**Results for films with (110) faces: surface energy, density of states near the Fermi level and mean nearest-neighbour distance**

The table lists surface energy, density of states near the Fermi level and mean nearest-neighbour distance for 7 films with (110) faces. I calculated every value with PBE, running GPAW.

```
crystal       crystal structure    film  surface energy (J/m²)  DOS within 0.2 eV of the Fermi level (states/eV per atom)  mean nearest-neighbour distance (Å)
CoNiMo2(110)               Pmmm   6.5 Å                    2.5                                                        1.3                                 2.57
ScAg(110)             CsCl type  14.6 Å                    1.1                                                        1.0                                 2.91
CoCuAs4(110)                P-1   5.8 Å                    0.5                                                        0.6                                 2.32
Ca(110)                     fcc  11.7 Å                    0.5                                                        1.5                                 3.85
ZrMoSi(110)                Fmmm   8.8 Å                    2.2                                                        0.9                                 2.60
NbC(110)            zinc blende   6.8 Å                    1.9                                                        0.3                                 2.03
Pd(110)                     fcc  12.5 Å                    1.6                                                        2.3                                 2.74
```

Where the mean nearest-neighbour distance is larger, the density of states near the Fermi level tends to be higher too. Against this, ScAg(110) has a larger mean nearest-neighbour distance than CoNiMo2(110) (2.91 Å against 2.57 Å), while its density of states near the Fermi level is lower: 1.0 states/eV per atom against 1.3 states/eV per atom. Of all the crystals here, Pd(110) has the highest density of states near the Fermi level (2.3 states/eV per atom) and NbC(110) the lowest (0.3 states/eV per atom).